# Minimum direct gap, electron affinity and ionisation energy of films that contain caesium

This table lists minimum direct gap, electron affinity and ionisation energy for 11 films that contain caesium, all calculated with HSE06@PBE in GPAW. For the structures, we started from ones relaxed with PBEsol.

```
crystal,crystal structure,film,minimum direct gap (eV),electron affinity (eV),ionisation energy (eV)
Cs2PtC2(11-20),P-3m1,5.6 Å,2.0,0.6,1.901
Cs2HF(11-20),R-3m,6.5 Å,3.1,0.7,3.860
CsKS(110),half-Heusler,13.7 Å,2.7,1.3,3.942
Cs3I2Br(110),P4/mmm,12.5 Å,4.6,1.1,5.737
CsBr(110),CsCl type,12.0 Å,5.0,1.0,6.055
Cs2RbI3(110),I4/mmm,11.3 Å,4.8,1.3,6.144
Cs2SnI4Br2(110),Imm2,13.2 Å,1.3,5.0,6.290
CsCl(110),CsCl type,23.0 Å,5.7,0.7,6.439
Cs2SnCl6(111),Fm-3m,17.9 Å,4.1,3.7,7.849
CsBrF6(11-20),R-3,11.9 Å,5.2,3.9,9.117
CsHF2(100),I4/mcm,12.2 Å,8.4,0.9,9.320
```

Roughly speaking, crystals with a higher ionisation energy tend to have a larger minimum direct gap too. Cs2SnI4Br2(110) and Cs2HF(11-20) don't follow the trend. The ionisation energy of Cs2SnI4Br2(110) is 6.290 eV, that of Cs2HF(11-20) 3.860 eV, yet Cs2SnI4Br2(110) has the smaller minimum direct gap: 1.3 eV against 3.1 eV. Likewise, for Cs2SnCl6(111) and CsBr(110) the ionisation energy is higher for Cs2SnCl6(111) (7.849 eV vs. 6.055 eV), while the minimum direct gap of Cs2SnCl6(111) is smaller, 4.1 eV against 5.0 eV. Of all the crystals listed, CsHF2(100) comes out with the highest ionisation energy, 9.320 eV, while Cs2PtC2(11-20) has the lowest, 1.901 eV.